## Calculated net spin moments per atom for crystals that contain manganese

The table lists the net spin moments per atom of 15 crystals that contain manganese, calculated with optB88-vdW in SIESTA. The geometries were taken from an earlier relaxation with PBEsol. Values of the mean atomic mass were taken from the formula of each crystal rather than from the calculations.

| crystal | mean atomic mass (u) | net moment per atom (μB) |
|---|---|---|
| Mn3Co2IrGe6 (Cmmm) | 76 | 0.431 |
| MnFeCo3Ni3 (P4mm) | 58 | 1.302 |
| MnFeCo3Pd3 (P4mm) | 76 | 1.493 |
| Mn2ZnCoGe2 (P-6m2) | 63 | 0.913 |
| SrMnO3 (cubic perovskite) | 38 | 0.000 |
| MnFe2Ni12Pd (R-3m) | 61 | 0.993 |
| MnFeCo3Pt3 (P4mm) | 109 | 1.391 |
| MnFe2NiB4 (Pm) | 34 | 0.405 |
| Mn3FeTe4 (P-3m1) | 91 | 1.534 |
| MnFeCo3Pd3 (Amm2) | 76 | 1.527 |
| Mn4Fe5Pt (P4/mmm) | 69 | 1.445 |
| Mn2CoRhGe2 (P-6m2) | 69 | 1.010 |
| MnFe2CoNi12 (R-3m) | 58 | 1.116 |
| MnFe2Ni12Pt (R-3m) | 67 | 0.997 |
| MnFeB2 (Pmc2_1) | 33 | 0.780 |

Crystals with a higher mean atomic mass mostly showed a larger net spin moment per atom as well. One deviation concerned Mn3Co2IrGe6 and MnFeCo3Ni3. Although Mn3Co2IrGe6 had the higher mean atomic mass, with 76 u against 58 u, its net spin moment per atom (0.431 μB) was smaller than that of MnFeCo3Ni3 (1.302 μB). Replacing one element by the next member of its group did not change the net spin moment per atom in a single direction: MnFeCo3Ni3 1.302 μB, MnFeCo3Pd3 (P4mm) 1.493 μB, MnFeCo3Pt3 1.391 μB. The net spin moment per atom ranged from 0.000 μB for SrMnO3 to 1.534 μB for Mn3FeTe4. The 11 crystals that contain iron had a mean net spin moment per atom of 1.180 μB, compared with 0.589 μB for the others.